### Formation energy and volume per atom: values for crystals of space group Pm-3n

The following entries cover 6 crystals of space group Pm-3n. Their formation energy and volume per atom are calculated values, obtained with SevenNet-l3i5 in SevenNet. Mean atomic masses are derived from the formulae, not from the calculations.

```
crystal,formation energy (eV/atom),mean atomic mass (u),volume per atom (Å³)
Nb3In,0.014,98.4,19.04
Nb3Al,-0.197,76.4,17.70
Nb3Ga,-0.173,87.1,17.56
PtMo3,-0.147,120.7,15.82
MgO,-2.569,20.2,14.97
VSi3,-0.155,33.8,13.76
```

A higher formation energy generally goes with a higher mean atomic mass in this table, with some exceptions. The tendency does not hold for Nb3In and PtMo3. With a formation energy of 0.014 eV/atom, Nb3In exceeds PtMo3 (-0.147 eV/atom), while its mean atomic mass of 98.4 u is lower than the 120.7 u of PtMo3. A mean formation energy of -0.119 eV/atom is found for the 3 crystals that contain niobium, and one of -0.957 eV/atom for the remainder.